Crystals that contain scandium: formation energy and mean nearest-neighbour distance

We calculated the formation energy and mean nearest-neighbour distance of 20 crystals that contain scandium. The method was PET-MAD-S 1.6, and the program was UPET 0.3.1. The column for mean atomic mass needs no calculation. The formula of each crystal determines it.

```json
[
  {"crystal": "Y3ScAl4In4N12 (P3m1)", "mean atomic mass (u)": 43.62, "formation energy (eV/atom)": -1.006, "mean nearest-neighbour distance (Å)": 2.2012},
  {"crystal": "ScAuSe2 (P3m1)", "mean atomic mass (u)": 99.97, "formation energy (eV/atom)": -1.052, "mean nearest-neighbour distance (Å)": 2.5850},
  {"crystal": "Sc4InN5 (C2/m)", "mean atomic mass (u)": 36.47, "formation energy (eV/atom)": -1.763, "mean nearest-neighbour distance (Å)": 2.2256},
  {"crystal": "ScAlN2 (P4/mmm)", "mean atomic mass (u)": 24.99, "formation energy (eV/atom)": -1.673, "mean nearest-neighbour distance (Å)": 2.1472},
  {"crystal": "Sc2AlGaN4 (P4/mmm)", "mean atomic mass (u)": 30.33, "formation energy (eV/atom)": -1.411, "mean nearest-neighbour distance (Å)": 2.1307},
  {"crystal": "ScInGeTe4 (Cmme)", "mean atomic mass (u)": 106.12, "formation energy (eV/atom)": -0.568, "mean nearest-neighbour distance (Å)": 2.9421},
  {"crystal": "ScInN2 (P-1)", "mean atomic mass (u)": 46.95, "formation energy (eV/atom)": -1.063, "mean nearest-neighbour distance (Å)": 2.2590},
  {"crystal": "Na3ScF6 (P2_1/c)", "mean atomic mass (u)": 22.79, "formation energy (eV/atom)": -3.550, "mean nearest-neighbour distance (Å)": 2.0870},
  {"crystal": "ScGa2InN4 (P3m1)", "mean atomic mass (u)": 44.41, "formation energy (eV/atom)": -0.774, "mean nearest-neighbour distance (Å)": 2.0025},
  {"crystal": "Sc2AlBN4 (Cm)", "mean atomic mass (u)": 22.97, "formation energy (eV/atom)": -1.373, "mean nearest-neighbour distance (Å)": 1.7567},
  {"crystal": "ScAuTe2 (P4/mmm)", "mean atomic mass (u)": 124.28, "formation energy (eV/atom)": -0.476, "mean nearest-neighbour distance (Å)": 3.1071},
  {"crystal": "ScInN2 (Pna2_1)", "mean atomic mass (u)": 46.95, "formation energy (eV/atom)": -1.022, "mean nearest-neighbour distance (Å)": 2.1195},
  {"crystal": "Sc2AlGaN4 (Pmm2)", "mean atomic mass (u)": 30.33, "formation energy (eV/atom)": -1.482, "mean nearest-neighbour distance (Å)": 1.9889},
  {"crystal": "YSc2Ga2N5 (I4mm)", "mean atomic mass (u)": 38.83, "formation energy (eV/atom)": -1.251, "mean nearest-neighbour distance (Å)": 2.1095},
  {"crystal": "Sc4AlGa2BN8 (P1)", "mean atomic mass (u)": 29.32, "formation energy (eV/atom)": -1.290, "mean nearest-neighbour distance (Å)": 1.8703},
  {"crystal": "ScAg3Cl4F2 (I4/mmm)", "mean atomic mass (u)": 54.84, "formation energy (eV/atom)": -1.629, "mean nearest-neighbour distance (Å)": 2.3227},
  {"crystal": "LaScAlN3 (P3m1)", "mean atomic mass (u)": 42.14, "formation energy (eV/atom)": -1.467, "mean nearest-neighbour distance (Å)": 2.2623},
  {"crystal": "YSc3AlN5 (Imm2)", "mean atomic mass (u)": 32.08, "formation energy (eV/atom)": -1.891, "mean nearest-neighbour distance (Å)": 2.1763},
  {"crystal": "Sc2AlInN4 (R3m)", "mean atomic mass (u)": 35.97, "formation energy (eV/atom)": -1.398, "mean nearest-neighbour distance (Å)": 2.1892},
  {"crystal": "CsRbNaScF6 (P4/nmm)", "mean atomic mass (u)": 40.03, "formation energy (eV/atom)": -3.619, "mean nearest-neighbour distance (Å)": 2.2504}
]
```

In this table, mean nearest-neighbour distance and mean atomic mass mostly rise together. A few crystals may depart from this. An example against the trend is Sc4InN5. Its mean nearest-neighbour distance of 2.2256 Å exceeds the 2.1195 Å of ScInN2 (Pna2_1). Its mean atomic mass of 36.47 u is nonetheless lower than that of ScInN2 (Pna2_1), which is 46.95 u. The mean nearest-neighbour distance of ScAuTe2 is the largest in this set, at 3.1071 Å. At the other end, Sc2AlBN4 has a mean nearest-neighbour distance of 1.7567 Å.